The following mean nearest-neighbour distance, elastic constant C12 and shear modulus values were obtained from SevenNet calculations with SevenNet-l3i5. The set comprised 17 crystals that contain aluminium.

```
crystal     structure  mean nearest-neighbour distance (Å)  C12 (GPa)  shear modulus (GPa)
Al3SbAs2        I-4m2                                2.542         34                 27.1
AlInAs2         P-4m2                                2.547         32                 25.9
MnAlNi       P6_3/mmc                                2.420        153                 60.7
NbAlMoC         P-6m2                                2.320        106                 64.2
Al10CuPt4      I4/mmm                                2.553         92                 16.5
Al2GaInSb4        R3m                                2.710         28                 15.8
Nb5Al2C3         R-3m                                2.335        129                 78.9
Al3BSb3As         R3m                                2.488         37                 25.4
AlNiRu2       Heusler                                2.564        222                 56.8
TiAlCuPt         P4mm                                2.650        128                 23.4
La2ScAlO6          R3                                2.068         94                 47.5
TiAl2PbO6       P-3m1                                1.922        100                 51.0
AlGa3In2N6       P3m1                                1.981        102                 71.5
AlGa6Sb7           R3                                2.674         16                 17.1
Y6Al2C          Fm-3m                                2.617         47                 18.0
CrAlMo           I4mm                                2.605        160                 58.0
AlRu2W        Heusler                                2.663        231                 50.7
```

A higher shear modulus mostly went together with a higher elastic constant C12. The trend did not hold for AlGa3In2N6 compared with AlRu2W. Although AlGa3In2N6 had the higher shear modulus (71.5 GPa versus 50.7 GPa), its elastic constant C12 (102 GPa) was lower than that of AlRu2W (231 GPa). The tendency also failed for AlInAs2 compared with Al10CuPt4. The shear modulus was higher for AlInAs2, at 25.9 GPa against 16.5 GPa for Al10CuPt4, and yet the elastic constant C12 of AlInAs2, at 32 GPa, was lower than the 92 GPa of Al10CuPt4. Of the entries, 4 contain antimony. Their mean shear modulus was 21.4 GPa, against 47.9 GPa for the others. The highest shear modulus in the table belonged to Nb5Al2C3, at 78.9 GPa, and the lowest to Al2GaInSb4, at 15.8 GPa.